# On the defect formation energy, outward shift of the neighbours and maximum shift of a host atom of point defects in crystals that contain beryllium

The following table holds calculated defect formation energy, outward shift of the neighbours and maximum shift of a host atom for 10 point defects in crystals that contain beryllium. The calculations used MACE-MPA-0 and were run in MACE 0.3.16.

```
crystal     crystal structure                                                                       defect  defect formation energy (eV)  mean outward shift of neighbours (Å)  max. shift of a host atom (Å)
BeSO4                     I-4                                                 Be vacancy, cell of 29 atoms                          7.49                                 0.137                            0.2
ZnBeS2                   P3m1  Be-on-Zn antisite, −3% biaxial strain in the (0001) plane, cell of 36 atoms                         -0.91                                -0.168                            0.2
Mg2BeSeS2                P3m1                                                 Be vacancy, cell of 23 atoms                          3.43                                 0.186                            0.3
TiBeB                   P-6m2                                                 Be vacancy, cell of 23 atoms                          2.06                                 0.015                            0.0
Be2Si2As3P                 Pm                          Si vacancy (next to 3 As and 1 P), cell of 31 atoms                          2.11                                -0.062                            0.4
MnBe2Co               Heusler                                                 Mn vacancy, cell of 31 atoms                          1.24                                -0.187                            0.2
Be3CdSe3S                 R3m                                           Cd-on-S antisite, cell of 32 atoms                          3.75                                 0.359                            0.5
Be12Pt                 I4/mmm                                   Be vacancy (site 1 of 3), cell of 51 atoms                          0.30                                -0.024                            0.3
BeSe              zinc blende                                                 Se vacancy, cell of 31 atoms                          2.44                                 0.540                            0.5
CaBe2As2                P-3m1                                                 As vacancy, cell of 44 atoms                          3.49                                 0.278                            0.3
```

The largest outward shift of the neighbours in the table belongs to the Se vacancy in BeSe, the smallest outward shift of the neighbours to the Mn vacancy in MnBe2Co. As a tendency, the defect formation energy is higher in those crystals whose outward shift of the neighbours is larger. The tendency does not hold for the Se vacancy in BeSe and the Be vacancy in BeSO4. Although the Se vacancy in BeSe has a larger outward shift of the neighbours (0.540 Å, compared with 0.137 Å), its defect formation energy is lower: 2.44 eV against 7.49 eV. Taking the 3 crystals that contain selenium as a group, their mean outward shift of the neighbours is 0.362 Å, against -0.002 Å for all others. Each defect is neutral, and its energy is stated for exchange of atoms with the pure elements.